Crystals of four elements: mean nearest-neighbour distance and density

For 11 crystals of four elements, the mean nearest-neighbour distance and density were calculated with PET-OMAD-S using UPET, and the results are collected in the table below. Unlike the other columns, the mean atomic mass is taken from the formula rather than from the calculations.

| crystal | structure | mean nearest-neighbour distance (Å) | density (g/cm³) | mean atomic mass (u) |
|---|---|---|---|---|
| SiGePb2O8 | Pmmm | 1.937 | 7.69 | 54 |
| TaWSi2C4 | P222_1 | 1.938 | 8.22 | 59 |
| SrCa5V4O14 | Amm2 | 2.018 | 4.36 | 30 |
| GaB5As3P3 | P3m1 | 2.040 | 4.45 | 37 |
| CsLaTi2O6 | P4/mmm | 2.128 | 6.17 | 46 |
| Mg4Te2SeS | Pm | 2.567 | 3.39 | 58 |
| In3SbAsP | Pm | 2.616 | 5.43 | 95 |
| Ca2ZnCdS4 | P4/mmm | 2.725 | 3.95 | 48 |
| Mg2Pb2Te3Se | Fmm2 | 2.764 | 5.12 | 116 |
| Cd4SnTe4Se | R3m | 2.961 | 7.21 | 116 |
| Li2BiSbTe4 | Pmma | 2.996 | 6.31 | 107 |

On balance, a higher mean atomic mass goes with a larger mean nearest-neighbour distance in this set. One departure from the trend involves SiGePb2O8 and GaB5As3P3. The mean atomic mass is 54 u for SiGePb2O8 and 37 u for GaB5As3P3, whereas the mean nearest-neighbour distance is 1.937 Å and 2.040 Å respectively, so the mean nearest-neighbour distance of SiGePb2O8 is smaller despite its higher mean atomic mass. Likewise, TaWSi2C4 has a higher mean atomic mass than CsLaTi2O6 (59 u and 46 u respectively), whereas its mean nearest-neighbour distance, at 1.938 Å, is smaller than that of CsLaTi2O6, at 2.128 Å. The largest mean nearest-neighbour distance in the table belongs to Li2BiSbTe4 (2.996 Å). The smallest mean nearest-neighbour distance belongs to SiGePb2O8 (1.937 Å).